Calculated band gaps for crystals of space group Amm2 that contain phosphorus

Using FLEUR MaX-R8.1 at the PBE level, we computed the band gaps of 9 crystals of space group Amm2 that contain phosphorus. The table collects these results. The crystal structures had been relaxed with PBEsol before these calculations. The column with the mean atomic mass comes straight from the formula, not from the calculations.

<table>
<tr><th>crystal</th><th>mean atomic mass (u)</th><th>band gap (eV)</th></tr>
<tr><td>Al2Ga2AsP3</td><td>45.16</td><td>1.363</td></tr>
<tr><td>Ga2In2AsP3</td><td>67.12</td><td>0.646</td></tr>
<tr><td>Al4As3P</td><td>45.46</td><td>1.307</td></tr>
<tr><td>Ta3W3B2P2</td><td>117.79</td><td>0.000</td></tr>
<tr><td>Al2In2SbP3</td><td>62.29</td><td>0.589</td></tr>
<tr><td>BaNa3Sr2P3</td><td>52.72</td><td>1.265</td></tr>
<tr><td>Al4AsP3</td><td>34.47</td><td>1.323</td></tr>
<tr><td>GaIn3Sb2P2</td><td>89.96</td><td>0.000</td></tr>
<tr><td>Ga4AsP3</td><td>55.84</td><td>1.338</td></tr>
</table>

Averaged over the 5 crystals that contain arsenic, the band gap is 1.195 eV. For the remaining crystals the average is 0.463 eV. In most cases, the crystal with the larger band gap has the lower mean atomic mass. Ga4AsP3 and Al4As3P go against this. The band gap is larger for Ga4AsP3 (1.338 eV) than for Al4As3P (1.307 eV), whereas the mean atomic mass of Ga4AsP3, 55.84 u, is higher than that of Al4As3P, 45.46 u.